Using VASP 6.6.1 at the r2SCAN level, we calculated the work function and density of states near the Fermi level of 8 films with (001) faces. The table summarizes the results. Prior relaxation of the structures used PBEsol.

\begin{tabular}{lrrrr}
\hline
crystal & crystal structure & film & work function (eV) & DOS within 0.2 eV of the Fermi level (states/eV per atom) \\
\hline
ZrSi2(001) & Cmcm & 11.0 Å & 4.3 & 0.260 \\
Ti2VC3(001) & Immm & 9.0 Å & 3.5 & 0.399 \\
PdSn4(001) & Ccce & 6.4 Å & 4.2 & 0.439 \\
TiMoSi4(001) & P2/c & 8.9 Å & 4.8 & 0.524 \\
Al12Mo(001) & Im-3 & 3.8 Å & 4.2 & 0.629 \\
Cr2WB3(001) & – & 9 Å, W at the surface & 4.3 & 0.693 \\
CoPd(001) & C2/m & 4.4 Å & 4.8 & 0.814 \\
VNiPt(001) & – & 8 Å, Pt at the surface & 5.2 & 1.022 \\
\hline
\end{tabular}

With 5.2 eV, VNiPt(001) shows the largest work function. Ti2VC3(001) shows the smallest, with 3.5 eV. A higher density of states near the Fermi level mostly goes with a larger work function. Compared with ZrSi2(001), PdSn4(001) has a higher density of states near the Fermi level, 0.439 states/eV per atom against 0.260 states/eV per atom, and nevertheless a smaller work function, 4.2 eV against 4.3 eV.